Listed: density and density of states near the Fermi level of 10 crystals that contain lead, computed with PBEsol in GPAW.

```
crystal	density (g/cm³)	DOS within 0.2 eV of the Fermi level (states/eV per atom)
Si3Pb (R3m)	4.984	0.1
Ge4SnPb3 (Pmm2)	6.981	0.1
GeSn3Pb4 (P2)	7.246	0.2
TiNbPb2O6 (Amm2)	8.504	0.3
ZnPdPb2 (Pmm2)	10.782	0.4
HgPb (WC type)	12.674	0.4
Ge2SnPb4C3 (P3m1)	8.549	0.4
InPb2 (I4/mmm)	10.328	0.5
PtPb2 (I4/mcm)	14.617	0.5
ScPb3B3 (R3m)	7.323	0.6
```

Of all entries, PtPb2 has the highest density (14.617 g/cm³) and Si3Pb the lowest (4.984 g/cm³). A tendency is seen: as the density of states near the Fermi level rises, the density mostly rises with it. The trend is not followed by ScPb3B3 and ZnPdPb2. The density of states near the Fermi level of ScPb3B3 is higher (0.6 states/eV per atom, against 0.4 states/eV per atom for ZnPdPb2), while the density of ScPb3B3, at 7.323 g/cm³, is lower than the 10.782 g/cm³ of ZnPdPb2.